For 7 crystals of space group Pm, the minimum optical phonon frequency, Young's modulus, volume per atom and bulk modulus were calculated with MACE-MPA-0 using MACE. The results are given below.

| crystal | min. optical phonon at Γ (cm⁻¹) | Young's modulus (GPa) | volume per atom (Å³) | bulk modulus (GPa) |
|---|---|---|---|---|
| Ni6PtRuSi8 | 76 | 190 | 12.768 | 167.06 |
| ZrTi2TaSi4 | 109 | 232 | 15.668 | 155.06 |
| Pd5Pt3Ge8 | 46 | 113 | 16.608 | 123.36 |
| NiAg11Sn3Sb | 33 | 48 | 19.023 | 67.97 |
| MgZn5Se3S3 | 52 | 68 | 22.471 | 58.81 |
| ZnCd2NiSe4 | 24 | 38 | 25.536 | 46.69 |
| Al4Te2SeS | 33 | 39 | 29.128 | 31.25 |

As a rule, though with exceptions, the crystals with a higher minimum optical phonon frequency also have a higher Young's modulus. The tendency does not hold for MgZn5Se3S3 and Pd5Pt3Ge8. Although MgZn5Se3S3 has the higher minimum optical phonon frequency, 52 cm⁻¹ compared with 46 cm⁻¹, its Young's modulus of 68 GPa is lower than the 113 GPa of Pd5Pt3Ge8. The 3 crystals that contain selenium have a mean minimum optical phonon frequency of 36 cm⁻¹, the others one of 66 cm⁻¹.